# Mean nearest-neighbour distance, density and maximum atomic spin moment for crystals that contain cobalt

Each of the 9 crystals that contain cobalt below appears with its mean nearest-neighbour distance, density and maximum atomic spin moment, computed with PBEsol in GPAW 26.7.0.

| crystal | mean nearest-neighbour distance (Å) | density (g/cm³) | max. spin moment of an atom (μB) |
|---|---|---|---|
| Co3Sn2SeS (R3m) | 2.3048 | 8.04 | 0.3 |
| TiAlCo8W2 (P3m1) | 2.4141 | 10.84 | 0.7 |
| AlCo (Cm) | 2.4269 | 6.05 | 0.5 |
| Nb2MnCo3 (P6_3/mmc) | 2.4816 | 9.31 | 0.9 |
| Co2AgIr (Pmm2) | 2.5536 | 13.12 | 1.8 |
| Co3Ag (Cu3Au type) | 2.5738 | 9.80 | 1.7 |
| Fe2CoPt (I4/mmm) | 2.5840 | 12.40 | 2.6 |
| TiTaCo2 (P4/mmm) | 2.5930 | 10.72 | 0.9 |
| CoCuAg2 (Pmm2) | 2.6330 | 10.04 | 1.6 |

On the whole, the mean nearest-neighbour distance follows the maximum atomic spin moment, with a larger maximum atomic spin moment usually accompanied by a larger mean nearest-neighbour distance. Compared with TiTaCo2, Co2AgIr has the larger maximum atomic spin moment (1.8 μB against 0.9 μB), but its mean nearest-neighbour distance, 2.5536 Å, is smaller than the 2.5930 Å of TiTaCo2. Among these crystals, the largest mean nearest-neighbour distance belongs to CoCuAg2, at 2.6330 Å, and the smallest to Co3Sn2SeS, at 2.3048 Å.